### Results: minimum direct gaps for crystals that contain indium

The table below lists the minimum direct gaps of 12 crystals that contain indium, which I calculated with PBE+D3 in CP2K. Before these calculations I had relaxed all crystal structures with PBE+D3(BJ). The mean atomic mass column comes straight from the formula, not from the calculations.

```
crystal            mean atomic mass (u)  minimum direct gap (eV)
In2S3 (P-3m1)                      65.2                     1.09
InSe (C2/m)                        96.9                     1.07
GaInS2 (P-6m2)                     62.2                     0.97
In2PBr (Pmn2_1)                    85.1                     0.92
Zn3In2O6 (P3m1)                    47.4                     0.56
In4Se3S (P3m1)                     91.0                     0.43
GaInSe2 (P6_3mc)                   85.6                     0.40
In6Te2Se3S (Cm)                   101.1                     0.33
InSe (R3m)                         96.9                     0.31
GaIn3TeSe3 (Cm)                    97.3                     0.29
In2Sb2Te3Se3 (Cm)                 109.3                     0.28
Ga3InTe4 (P3m1)                   104.3                     0.25
```

As a rule in this table, a higher mean atomic mass goes together with a smaller minimum direct gap. InSe (C2/m) and Zn3In2O6 go against this. InSe (C2/m) has the higher mean atomic mass of the two, 96.9 u compared with 47.4 u, but its minimum direct gap, 1.07 eV, is larger than the 0.56 eV of Zn3In2O6. Similar mean atomic mass does not mean similar minimum direct gap here: In2PBr (85.1 u, 0.92 eV) and GaInSe2 (85.6 u, 0.40 eV). The minimum direct gap ranges from 0.25 eV for Ga3InTe4 to 1.09 eV for In2S3.